### Crystals of space group P-3m1: density of states near the Fermi level and maximum atomic spin moment

The density of states near the Fermi level and maximum atomic spin moment given here for 8 crystals of space group P-3m1 are computed values. They come from PBEsol calculations carried out with Quantum ESPRESSO 7.5. Structural relaxation was done separately, using PBE. The mean atomic mass is given for reference. It is obtained from the formula, not from the calculations.

| crystal | mean atomic mass (u) | DOS within 0.2 eV of the Fermi level (states/eV per atom) | max. spin moment of an atom (μB) |
|---|---|---|---|
| Cr2TeSe | 78 | 0.562 | 3.60 |
| FeCo2 | 58 | 0.989 | 2.54 |
| CoAg | 83 | 0.594 | 1.82 |
| CoCu | 61 | 0.526 | 1.73 |
| FeNi5 | 58 | 1.977 | 0.68 |
| HfCdCu2O4 | 60 | 0.450 | 0.00 |
| ZnCu2SiO4 | 36 | 0.365 | 0.00 |
| CdCu2SiO4 | 41 | 0.458 | 0.00 |

The mean maximum atomic spin moment is 0.00 μB for the 3 crystals that contain oxygen. It is 2.07 μB for all other crystals listed. In this table, density of states near the Fermi level and maximum atomic spin moment mostly rise together. A few crystals may depart from this. An example against the trend is FeNi5. Its density of states near the Fermi level of 1.977 states/eV per atom exceeds the 0.562 states/eV per atom of Cr2TeSe. Its maximum atomic spin moment of 0.68 μB is nonetheless smaller than that of Cr2TeSe, which is 3.60 μB.